**Calculated minimum direct gap and electron affinity for single layers**

Below are calculated values of the minimum direct gap and electron affinity for 11 single layers, obtained with LDA in the unnamed code.

```
crystal  minimum direct gap (eV)  electron affinity (eV)
SnS2                       1.743                    5.43
BSb                        0.287                    4.41
AsTeCl                     1.477                    4.51
PbS                        1.501                    3.05
WO2                        1.994                    5.15
MgHgBr4                    2.120                    4.92
WTe2                       1.243                    3.71
GeS                        1.370                    3.49
WS2                        1.987                    3.96
BiTeCl                     1.634                    4.48
BN                         4.611                    1.47
```

We see no clear connection between the electron affinity and the minimum direct gap among these crystals. The electron affinity is largest for SnS2 (5.43 eV) and smallest for BN (1.47 eV).